# Comparison of crystals of space group Cm by calculated density and volume per atom

Calculations with Stillinger-Weber in LAMMPS 22 Jul 2025 were carried out for 14 crystals of space group Cm. The resulting density and volume per atom are summarized in the table. The mean atomic mass is not a result of the calculations but follows directly from the chemical formula.

```
crystal      mean atomic mass (u)  density (g/cm³)  volume per atom (Å³)
CdHg2Te3                    149.4             7.34                33.793
CdHg3Te4                    153.1             7.53                33.770
Cd5HgTe5Se                  123.3             6.24                32.821
Zn2CdHg2Te5                 128.2             6.76                31.506
Cd4TeSe3                    101.8             5.79                29.177
CdHg2Se3                    125.1             7.42                27.998
Zn4Te3S                      84.5             5.38                26.092
Zn2Cd4Se5S                   83.9             5.47                25.481
Zn2TeS                       72.6             4.97                24.237
ZnCd3S4                      66.4             4.69                23.482
Zn10TeSe8S                   72.3             5.20                23.097
Zn5CdTeSeS4                  64.5             4.73                22.643
Zn5HgSe2S4                   67.8             5.17                21.768
Zn4SeS3                      54.6             4.37                20.749
```

Crystals with a higher mean atomic mass tend to have a larger volume per atom as well. An exception to this tendency is provided by CdHg3Te4 and CdHg2Te3: CdHg3Te4 has the higher mean atomic mass of the two (153.1 u against 149.4 u), yet its volume per atom (33.770 Å³) is smaller than that of CdHg2Te3 (33.793 Å³). The 8 crystals that contain sulfur have a mean volume per atom of 23.444 Å³, compared with 31.511 Å³ for the remaining crystals.